Worked example with crystals with the cubic perovskite structure and their elastic constant C12 and lattice parameter a

In this example we computed the elastic constant C12 and lattice parameter a of 15 crystals with the cubic perovskite structure. Every calculation used PBEsol and was run in VASP 6.6.1.

```
crystal	C12 (GPa)	a (Å)
RbGeI3	6.79	5.81
CsScCl3	18.24	5.07
KTaSe3	33.82	5.05
CsSrF3	17.05	4.74
YAlRh3	49.48	4.45
KCaF3	19.34	4.41
PbBiO3	72.58	4.31
GeSnO3	95.61	4.01
LiNbO3	73.54	3.92
LaGaO3	124.75	3.87
LaAlO3	131.55	3.77
CaGeO3	117.28	3.74
YAlO3	122.00	3.68
ScAlO3	114.24	3.61
CaFeH3	41.92	3.47
```

The elastic constant C12 was highest for LaAlO3 at 131.55 GPa and lowest for RbGeI3 at 6.79 GPa. As a rule, a larger lattice parameter a went along with a lower elastic constant C12 in this table. The rule was a tendency, and it had exceptions.

The trend breaks for LaGaO3 and CaFeH3. Although the lattice parameter a of LaGaO3 is larger (3.87 Å, compared with 3.47 Å for CaFeH3), the elastic constant C12 of LaGaO3 is higher (124.75 GPa, compared with 41.92 GPa). We then looked at a series in which one element moved down its group while the rest stayed the same: ScAlO3 114.24 GPa, YAlO3 122.00 GPa, LaAlO3 131.55 GPa. Here the elastic constant C12 rose each time. With a lattice parameter a of 3.92 Å, LiNbO3 was almost level with LaGaO3 at 3.87 Å. The elastic constant C12, however, was 73.54 GPa for LiNbO3 and 124.75 GPa for LaGaO3.